Listed below are the bulk modulus, volume per atom and linear thermal expansion coefficient at 300 K of 9 crystals that contain aluminium. The numbers come from calculations with PBEsol as the method and VASP 6.6.1 as the code.

| crystal | structure | bulk modulus (GPa) | volume per atom (Å³) | linear thermal expansion at 300 K (×10⁻⁶/K) |
|---|---|---|---|---|
| Al3Ru4Si | Im-3m | 238.39 | 12.87 | 8 |
| Al2GaAsN2 | I-4m2 | 132.16 | 14.13 | 3 |
| Al3InN4 | Pm | 182.25 | 11.61 | 3 |
| ZrAlNi2 | Heusler | 165.95 | 13.89 | 11 |
| AlGa2SbP2 | P3m1 | 70.90 | 22.89 | 4 |
| AlB3P4 | P3m1 | 126.53 | 13.43 | 1 |
| AlIn2As3 | P-3m1 | 76.02 | 21.13 | 18 |
| ZnAl3Rh4 | Im-3m | 211.55 | 13.11 | 9 |
| Li4Al4SiGe3 | P-43m | 61.78 | 17.46 | 13 |

The highest bulk modulus in this set belongs to Al3Ru4Si (238.39 GPa) and the lowest to Li4Al4SiGe3 (61.78 GPa). In most pairs of crystals, the one with the larger volume per atom has the lower bulk modulus. Compare Al3Ru4Si with Al3InN4: although Al3Ru4Si has the larger volume per atom, 12.87 Å³ as opposed to 11.61 Å³, its bulk modulus (238.39 GPa) is higher than that of Al3InN4 (182.25 GPa). Calculations of this kind do not show whether all of these crystals can be made, and some of them exist only on paper.